# Sheets that contain nitrogen and their electron affinity and ionisation energy

This table holds the electron affinity and ionisation energy of 6 sheets that contain nitrogen. The numbers come from LDA calculations run in Quantum ESPRESSO 7.5. Structure relaxation was a separate step. It used another method, PBE+D3(BJ).

```
crystal                      form  electron affinity (eV)  ionisation energy (eV)
ZrNCl                single layer                   5.043                    6.92
ZrBrN      turned 180°, Br over N                   4.925                    6.43
ZrHfN2Cl2            single layer                   4.863                    6.92
HfBrN                    3 layers                   4.500                    6.34
HfIN                     2 layers                   4.331                    5.20
HfNCl                single layer                   4.251                    6.41
```

Compare the ionisation energy and electron affinity columns. Mostly, where the ionisation energy is higher, the electron affinity is larger too. Compare ZrHfN2Cl2 (ionisation energy 6.92 eV, electron affinity 4.863 eV) with ZrBrN (ionisation energy 6.43 eV, electron affinity 4.925 eV). ZrHfN2Cl2 has the higher ionisation energy, yet the smaller electron affinity. 3 crystals in the table contain zirconium. Their mean ionisation energy is 6.76 eV. For the others, the mean is 5.98 eV.